## Mean nearest-neighbour distance and density in a set of crystals that contain tellurium

The table gives calculated mean nearest-neighbour distance and density for 7 crystals that contain tellurium. The calculations were done in UPET 0.3.1 at the PET-OMat-S level. We did not need any calculation for the mean atomic mass, because it comes straight from the formula.

| crystal | structure | mean nearest-neighbour distance (Å) | density (g/cm³) | mean atomic mass (u) |
|---|---|---|---|---|
| W2TeO9 | Imma | 1.921 | 5.76 | 53.27 |
| Fe4Te3Se | Fmm2 | 2.465 | 6.49 | 85.64 |
| Al3AgP2Te2 | P-4m2 | 2.519 | 4.09 | 63.25 |
| CdHg3TeSeS2 | Amm2 | 2.648 | 6.78 | 123.11 |
| NaAl2AgTe4 | I-4 | 2.724 | 4.34 | 86.90 |
| Hg5Te3Se2 | Imm2 | 2.765 | 7.45 | 154.37 |
| Pb4Te3S | C2/m | 3.140 | 7.78 | 155.46 |

Most of the time, the crystals whose mean atomic mass is higher are also the ones whose mean nearest-neighbour distance is larger. One case that goes against this is Fe4Te3Se compared with Al3AgP2Te2. With a mean atomic mass of 85.64 u against 63.25 u, Fe4Te3Se has the higher mean atomic mass, but its mean nearest-neighbour distance of 2.465 Å is smaller than the 2.519 Å of Al3AgP2Te2. Of all the crystals in the table, Pb4Te3S has the largest mean nearest-neighbour distance (3.140 Å) and W2TeO9 the smallest (1.921 Å).